## Crystals that contain tin: effective electron masses

The 13 crystals that contain tin in the table are listed with their effective electron masses. These were obtained from calculations with GLLB-SC in GPAW. The structures used here are those relaxed with PBEsol. Unlike the other columns, the mean atomic mass is fixed by the chemical formula.

```
crystal                electron mass (mₑ)  mean atomic mass (u)
SnPBr (Cm)                          0.434                    77
HfSnN2 (Ima2)                       0.529                    81
GeSnSe2S2 (C2)                      0.316                    69
Sn3N4 (I-43d)                       0.127                    59
Hf3SnO8 (I-42m)                     0.680                    65
Ge3Sn3N8 (R-3m)                     0.144                    49
ZrSnSe4 (I-4)                       0.607                    88
GeSn2N4 (Pm)                        0.173                    52
SiGeSnN4 (I2_12_12_1)               0.261                    39
SiGeSn2O8 (Immm)                    0.285                    39
Sn2P2IBr (Cm)                       0.367                    84
Si2GeSn3N8 (Pm)                     0.269                    43
HfSnSe2S2 (C2)                      0.586                    87
```

In the table, Hf3SnO8 has the largest effective electron mass, at 0.680 mₑ, and Sn3N4 has the smallest effective electron mass, at 0.127 mₑ. A larger effective electron mass generally goes with a higher mean atomic mass.

Compare SiGeSn2O8 with Sn3N4: the effective electron mass is 0.285 mₑ and 0.127 mₑ, so SiGeSn2O8 has the larger effective electron mass. The mean atomic mass of SiGeSn2O8 (39 u) is nevertheless lower than that of Sn3N4 (59 u). The same deviation also occurs for Hf3SnO8 and Sn2P2IBr. With 0.680 mₑ, Hf3SnO8 has the larger effective electron mass of the two (Sn2P2IBr: 0.367 mₑ), yet its mean atomic mass of 65 u is lower than the 84 u of Sn2P2IBr. Of the crystals in the table, 3 contain hafnium. Their mean effective electron mass is 0.598 mₑ, against 0.298 mₑ for the remaining ones.